## Calculated maximum atomic spin moments for a set of crystals that contain nickel

Below are 16 crystals that contain nickel with their maximum atomic spin moments. The values were calculated with r2SCAN, using GPAW 26.7.0. Before these calculations, the structures were relaxed with PBEsol, a different method. For completeness: the mean atomic mass is derived from the formula alone.

\begin{tabular}{lrr}
\hline
crystal & mean atomic mass (u) & max. spin moment of an atom (μB) \\
\hline
FeNiB (Ima2) & 41.78 & 2.44 \\
MnNiSi (P6\_3/mmc) & 47.24 & 2.86 \\
NiF2 (rutile) & 32.23 & 1.76 \\
FeCoNi (Pmm2) & 57.82 & 2.92 \\
FeNi (P4/mmm) & 57.27 & 2.87 \\
AlCoNiRu (F-43m) & 61.42 & 1.56 \\
Rb2ZnNiCl6 (P-3m1) & 50.77 & 1.59 \\
CoNi2Cu2Rh (Pmm2) & 67.72 & 2.02 \\
Fe3Co2Ni (P4/mmm) & 57.35 & 3.03 \\
FeNi (CsCl type) & 57.27 & 3.04 \\
Fe2CoNi (Pmma) & 57.33 & 2.84 \\
MnFeNi2 (P-6m2) & 57.04 & 3.05 \\
Fe3NiPt2 (P4/mmm) & 102.73 & 3.25 \\
Ni3Pt (Cu3Au type) & 92.79 & 0.90 \\
NiPt (P4/mmm) & 126.89 & 0.96 \\
NiO (R-3m) & 37.35 & 1.59 \\
\hline
\end{tabular}

For this set, the maximum atomic spin moment and the mean atomic mass appear unrelated. The maximum atomic spin moment is largest for Fe3NiPt2 (3.25 μB) and smallest for Ni3Pt (0.90 μB).